## Density of states near the Fermi level and distance to the site's neighbours of bismuth-doped crystals that contain sulfur

Here we look at 14 bismuth-doped crystals that contain sulfur. For each one, PBE+D3(BJ) calculations in VASP 6.6.1 gave the density of states near the Fermi level and distance to the site's neighbours shown in the table.

| crystal | crystal structure | defect | DOS within 0.4 eV of the Fermi level (states/eV per atom) | mean distance to neighbours (Å) |
|---|---|---|---|---|
| VWS4 | P-6m2 | Bi-doped, cell of 24 atoms | 0.354 | 2.623 |
| TaW2MoS8 | Pmm2 | Bi-doped, cell of 24 atoms | 0.189 | 2.647 |
| TaMoS4 | P-6m2 | Bi-doped, cell of 24 atoms | 0.482 | 2.662 |
| ReMoSn2S8 | Pmm2 | Bi-doped, cell of 24 atoms | 0.363 | 2.737 |
| PtTeS | P3m1 | Bi-doped, cell of 27 atoms | 0.257 | 2.744 |
| ZrSnTeS3 | P3m1 | Bi-doped, cell of 36 atoms | 0.256 | 2.778 |
| TaWSe2S2 | P3m1 | Bi-doped, cell of 36 atoms | 0.313 | 2.785 |
| TiPtTe3S | Pm | Bi-doped, cell of 24 atoms | 0.293 | 2.848 |
| TiMoSe2S2 | P3m1 | Bi-doped, cell of 36 atoms | 0.401 | 2.882 |
| VWSe2S2 | P-6m2 | Bi-doped, cell of 24 atoms | 0.377 | 2.889 |
| TaMo3Te2S6 | P-6m2 | Bi-doped, cell of 36 atoms | 0.277 | 2.913 |
| Sn2TeS3 | P3m1 | Bi-doped, cell of 24 atoms | 0.288 | 2.968 |
| Sn2TeSeS2 | P3m1 | Bi-doped, −2% biaxial strain in the (0001) plane, cell of 24 atoms | 0.296 | 2.981 |
| TaS2 | P6_3/mmc | Bi-doped, cell of 24 atoms | 0.569 | 3.008 |

In this table, density of states near the Fermi level and distance to the site's neighbours show no clear relation. Averaged over the 4 crystals that contain tungsten, the distance to the site's neighbours is 2.736 Å. The remaining crystals average 2.852 Å.